Calculated electronic permittivity, Young's modulus and Poisson's ratio of crystals of four elements

The following table covers 7 crystals of four elements. The electronic permittivity, Young's modulus and Poisson's ratio given there were calculated in VASP with PBE. The column for mean atomic mass requires no calculation, since it follows from the formula.

| crystal | structure | electronic relative permittivity | Young's modulus (GPa) | mean atomic mass (u) | Poisson's ratio |
|---|---|---|---|---|---|
| Ba2TiSnO6 | Fm-3m | 5.334 | 233 | 54 | 0.24 |
| KLi2AgF4 | I-4 | 2.309 | 33 | 30 | 0.35 |
| Cs2Ca2Br5Cl | I4/mmm | 2.933 | 28 | 78 | 0.27 |
| Li2BiAsO6 | R3 | 4.536 | 69 | 39 | 0.31 |
| Cs2TaNbO6 | Pmm2 | 3.994 | 77 | 64 | 0.30 |
| Pb2BrClF2 | P4mm | 4.788 | 38 | 95 | 0.32 |
| Zr2SnPbO6 | P4/mmm | 7.219 | 193 | 60 | 0.30 |

The Young's modulus is highest for Ba2TiSnO6 and lowest for Cs2Ca2Br5Cl, at 233 GPa and 28 GPa. Crystals with a higher Young's modulus tend, on the whole, to have a higher electronic permittivity as well.

This does not hold for Cs2TaNbO6 and Pb2BrClF2. The Young's modulus of Cs2TaNbO6 is higher, at 77 GPa against 38 GPa, but its electronic permittivity is lower, at 3.994 against 4.788. Taking separately the 4 crystals that contain oxygen, I find a mean Young's modulus of 143 GPa, compared with 33 GPa for the other crystals.